**Sheets that contain germanium: ionisation energy, band gap and electron affinity**

Listed below are 15 sheets that contain germanium together with their ionisation energy, band gap and electron affinity, each obtained from an r2SCAN calculation in VASP. Prior to these calculations, all structures had been relaxed using PBEsol.

```
crystal,ionisation energy (eV),band gap (eV),electron affinity (eV)
GeSnSb4Te4Se4,4.9,0.342,4.59
CrGeTe3,5.1,0.520,4.53
Ge3Se2S4,5.9,0.281,5.62
GeI2,5.9,2.408,3.52
GeSnSe4,6.0,0.479,5.52
TiGeO3,6.0,1.986,4.04
GeIBr,6.1,2.247,3.83
GeSn3Se7S,6.2,0.767,5.42
GeSiO3,6.2,4.825,1.42
GeBr2,6.6,2.652,3.94
GeSnS4,6.8,1.278,5.48
HgGeBr6,7.1,1.792,5.32
CdGeBr6,7.3,1.921,5.35
CdGeBr4Cl2,7.4,2.218,5.20
HgGeCl6,7.8,2.935,4.87
```

At 4.825 eV, the band gap of GeSiO3 exceeds that of every other entry, and at 0.281 eV, the band gap of Ge3Se2S4 is below all the rest. On balance, a larger band gap goes with a smaller electron affinity in this set. An exception is GeSnS4 compared with GeSnSb4Te4Se4: although the band gap of GeSnS4 is larger (1.278 eV against 0.342 eV), its electron affinity is larger (5.48 eV against 4.59 eV). The 4 crystals that contain selenium have a mean band gap of 0.467 eV, against 2.253 eV for the rest.